For 12 point defects in crystals that contain titanium, the distance to the site's neighbours and change in volume per atom were computed with PET-OMat-S+D3(BJ), using UPET. The results are given in the table.

```
crystal     crystal structure                                          defect  mean distance to neighbours (Å)  change in volume (%)
Hf3TiO8                 I-42m                      La-doped, cell of 24 atoms                           2.3617                  6.03
ZrTiS4                  P-3m1  25% As, +1% biaxial strain in the (0001) plane                           2.6578                  1.24
ZrTiSn2O6                 R3m                      In-doped, cell of 40 atoms                           2.0863                  0.69
Sr2ZrTiO6                I4/m                                          25% La                           2.8188                  0.34
TiSnPb2O6                P4mm                      Sc-doped, cell of 40 atoms                           2.1143                  0.33
Ti2Pt2SiGe              P-4m2                      Au-doped, cell of 48 atoms                           2.5895                  0.27
Ba2HfTiO6              P4/mmm                       V-doped, cell of 40 atoms                           2.0030                 -0.26
SrTiO3       cubic perovskite                       V-doped, cell of 40 atoms                           1.9452                 -0.35
Ti2BrN2Cl                 R3m                       S-doped, cell of 24 atoms                           2.6744                 -0.84
Hf2TiSe3S3               P3m1                                         16.7% P                           2.6214                 -1.00
Ti5Pd3Si8                  Pm                      Ni-doped, cell of 32 atoms                           2.4882                 -1.03
TiO2                       C2                                        12.5% Al                           1.7719                 -2.37
```

In this table there is no clear relation between the distance to the site's neighbours and the change in volume per atom. The change in volume per atom is largest for La-doped Hf3TiO8 (6.03 %) and smallest for TiO2 with 12.5% Al (-2.37 %).